# Calculated densities for crystals of four elements

Calculated with mBEEF in VASP 6.6.1: densities of 14 crystals of four elements. The formula alone gives the mean atomic mass. It is not an output of the calculations. Some of these crystals exist only on paper. Calculations like these cannot tell which of them can be made.

```
crystal               density (g/cm³)  mean atomic mass (u)
TaNbWC3 (P3m1)                  12.79                    82
ZrHf2TaN4 (P3m1)                12.71                    86
Nb4WC2N3 (P-6m2)                 9.64                    62
TaNb4C2N3 (P-6m2)                9.41                    62
TaNbBi2O8 (P2)                   8.43                    68
Hf2SiGeO8 (I-4m2)                7.33                    49
GaAgHg2Te4 (I-42m)               6.94                   136
ZrHfTi2Si4 (Pm)                  6.28                    60
AlCd2AgO4 (I-42m)                5.98                    53
Cu2ZnSnSe4 (I-4)                 5.57                    78
GaAg2BS4 (I-4)                   4.66                    53
MgCu2SiS4 (I-42m)                3.42                    38
Al4CN2O (I-42m)                  3.18                    20
MgSiAsP (I2_12_12_1)             3.00                    40
```

The table shows a tendency: a higher density goes mostly with a higher mean atomic mass. Nb4WC2N3 and GaAgHg2Te4 go against this. Nb4WC2N3 has the higher density (9.64 g/cm³ against 6.94 g/cm³), yet its mean atomic mass is lower: 62 u against 136 u. GaAgHg2Te4 is less dense than Nb4WC2N3 even though its atoms are heavier. They take up more room: 32.6 Å³ per atom against 10.7 Å³. Density is mean atomic mass over volume per atom, so this accounts for the difference. Of the crystals listed, 4 contain tantalum. For them the density averages 10.84 g/cm³. The remaining crystals average 5.60 g/cm³.